This table reports the outward shift of the neighbours and defect formation energy of 8 point defects in crystals that contain indium, calculated with MACE-MPA-0 using MACE 0.3.16.

```
crystal	crystal structure	defect	mean outward shift of neighbours (Å)	defect formation energy (eV)
ScInN2	Pmm2	N vacancy (site 2 of 6), cell of 23 atoms	0.1	2.60
In2SN	R-3m	N vacancy, cell of 27 atoms	0.0	-0.70
In4AsPO10	P1	O vacancy (site 5 of 10), cell of 31 atoms	-0.3	2.58
In6Sb5As	P-4m2	In vacancy (site 1 of 3), cell of 23 atoms	-0.4	2.00
InAg3	Cu3Au type	In-on-Ag antisite, cell of 32 atoms	0.0	0.40
Ga5InN6	Cm	In-on-Ga antisite (site 5 of 5), cell of 36 atoms	0.2	1.44
NbInSi2O8	I-4m2	Si vacancy (site 2 of 2), cell of 35 atoms	0.1	13.35
Ga2In3AsP4	R3m	Ga vacancy (next to 4 P), cell of 29 atoms	0.0	2.92
```

The smallest outward shift of the neighbours is found for the In vacancy in In6Sb5As (-0.4 Å), the largest outward shift of the neighbours for the In-on-Ga antisite in Ga5InN6 (0.2 Å). Within this set, the outward shift of the neighbours does not follow the defect formation energy in any obvious way.

For the N vacancy in ScInN2 and the O vacancy in In4AsPO10, the defect formation energy is nearly identical (2.60 eV and 2.58 eV), whereas the outward shift of the neighbours differs markedly (0.1 Å and -0.3 Å). A mean outward shift of the neighbours of -0.2 Å is found for the 3 entries that contain arsenic, while the remaining entries give 0.1 Å. In these calculations the defects carry no charge, and the energies are referenced to the pure elements, with which atoms are exchanged.